### Mean nearest-neighbour distance, density, effective hole mass and band gap for a set of crystals of space group Imm2

Below are the mean nearest-neighbour distance, density, effective hole mass and band gap of 11 crystals of space group Imm2. They come from PBE calculations in GPAW.

```
crystal     mean nearest-neighbour distance (Å)  density (g/cm³)  hole mass (mₑ)  band gap (eV)
ScPb2BiO6                                  2.13             8.42            0.95          1.529
SnPb4Te4Se                                 3.14             7.56            0.10          0.423
BaHfAl2O6                                  2.01             6.85            1.15          3.848
Zr2HfGeO8                                  2.00             6.40            1.90          2.106
Na2Bi2SeS3                                 2.84             5.36            0.15          0.750
AlGaInAs3                                  2.53             4.73            0.06          0.297
SrTiAl2O6                                  1.93             4.52            1.27          2.120
Mg4HgTe5                                   2.82             4.46            0.54          1.398
SiGe2                                      2.44             4.23            0.09          0.481
Al2BAsP2                                   2.15             3.03            0.27          0.977
Mg4H5F3                                    1.97             2.06            1.35          4.369
```

The band gap largely follows the effective hole mass. Crystals with a larger effective hole mass mostly show a larger band gap. An exception is Zr2HfGeO8. Its effective hole mass of 1.90 mₑ is larger than the 1.15 mₑ of BaHfAl2O6. Its band gap of 2.106 eV is smaller than the 3.848 eV of BaHfAl2O6.

The effective hole mass ranges from 0.06 mₑ for AlGaInAs3 to 1.90 mₑ for Zr2HfGeO8. The mean effective hole mass is 1.32 mₑ among the 4 crystals that contain oxygen and 0.37 mₑ among the remaining ones.